**Elemental crystals: elastic constant C11 and volume per atom**

Each row is one of 7 elemental crystals, with its calculated elastic constant C11 and volume per atom. The method was PET-MAD-S 1.6, and the program was UPET 0.3.1.

| crystal | C11 (GPa) | volume per atom (Å³) |
|---|---|---|
| Na (hcp) | 8 | 37.82 |
| In (fcc) | 35 | 25.99 |
| Zr (bcc) | 55 | 23.18 |
| Mg (bcc) | 41 | 22.49 |
| Al (fcc) | 115 | 15.93 |
| Pd (P6_3/mmc) | 232 | 14.94 |
| Fe (hcp) | 491 | 9.84 |

Where the volume per atom is larger, the elastic constant C11 is mostly lower. Zr and Mg go against this. Zr has the larger volume per atom (23.18 Å³ against 22.49 Å³) but the higher elastic constant C11 (55 GPa against 41 GPa).